Ionisation energy and minimum direct gap for a set of films that contain selenium

The data cover 10 films that contain selenium. For each one the table gives the ionisation energy and minimum direct gap. We calculated them with PBEsol, using CP2K 2026.2. Before these calculations, all structures had been relaxed with r2SCAN.

```
crystal          crystal structure    film  ionisation energy (eV)  minimum direct gap (eV)
SnPbTeSe(11-20)                R3m   4.4 Å                     4.7                     1.33
Zn3TeSeS(100)                 Imm2   8.1 Å                     5.2                     1.44
ZnSe(10-10)                 P6_3mc  10.4 Å                     5.6                     1.39
LaCuSeO(100)                P4/nmm   6.0 Å                     3.3                     1.00
Zn4SeS3(11-20)                P3m1   9.6 Å                     5.9                     2.22
Pb6Te5Se(10-10)              P-3m1   7.8 Å                     4.7                     0.63
Cd2SeS(11-20)                 R-3m   3.9 Å                     5.3                     1.03
SnPb2Se3(11-20)              P-3m1   8.6 Å                     4.5                     0.95
KSeCN(010)                    Pbcm  13.4 Å                     5.5                     3.62
Zn3SeS2(11-20)                P3m1   5.8 Å                     5.9                     2.23
```

In most cases, the minimum direct gap is larger where the ionisation energy is higher. This is a tendency, not a rule. The trend does not hold for Zn4SeS3(11-20) and KSeCN(010). Ionisation energy: 5.9 eV for Zn4SeS3(11-20), 5.5 eV for KSeCN(010). Minimum direct gap: 2.22 eV for Zn4SeS3(11-20), 3.62 eV for KSeCN(010). So Zn4SeS3(11-20) has the higher ionisation energy, but its minimum direct gap is smaller. Pb6Te5Se(10-10) and LaCuSeO(100) are another exception. Pb6Te5Se(10-10) has the higher ionisation energy (4.7 eV against 3.3 eV), but its minimum direct gap is smaller: 0.63 eV against 1.00 eV. Mean ionisation energy: 5.7 eV for the 4 crystals that contain zinc, 4.7 eV for the others.